The volume per atom and band gap of 19 crystals that contain arsenic appear in the table that follows. They come from calculations with AM05, carried out in Quantum ESPRESSO 7.5.

| crystal | structure | volume per atom (Å³) | band gap (eV) |
|---|---|---|---|
| NiPdAs | P-62m | 13.52 | 0.00 |
| RuAs2 | Pnnm | 16.55 | 0.46 |
| LiZnAs | half-Heusler | 16.97 | 0.68 |
| NbAs | I4_1md | 17.13 | 0.00 |
| ZnHgAs | half-Heusler | 21.93 | 0.00 |
| Ga4As3P | P-4m2 | 22.07 | 0.74 |
| GaAs | zinc blende | 22.77 | 0.40 |
| GaAlAs2 | P3m1 | 22.90 | 0.91 |
| AlAs | zinc blende | 23.02 | 1.41 |
| AlGaIn2AsP3 | Amm2 | 23.42 | 0.70 |
| Al4BiAs3 | P3m1 | 25.05 | 0.00 |
| GaInAs2 | P-4m2 | 25.51 | 0.00 |
| BaLiAs | P-6m2 | 26.60 | 0.56 |
| InAs | zinc blende | 28.43 | 0.00 |
| CaAs2C | R-3m | 29.93 | 0.60 |
| AlGaIn2Sb3As | Amm2 | 30.15 | 0.00 |
| In3SbAs2 | P3m1 | 30.54 | 0.00 |
| Ca2AsI | P3m1 | 33.84 | 1.91 |
| CaMgAsI | Pmm2 | 36.44 | 1.11 |

The volume per atom is largest for CaMgAsI (36.44 Å³) and smallest for NiPdAs (13.52 Å³). Knowing the band gap of a crystal in this table tells us little about its volume per atom. Splitting the table, the mean volume per atom is 33.40 Å³ for the 3 crystals that contain calcium and 22.91 Å³ for the remaining ones. The series AlAs 23.02 Å³, GaAs 22.77 Å³, InAs 28.43 Å³ shows no steady trend in the volume per atom as one element is replaced by the next one down its group.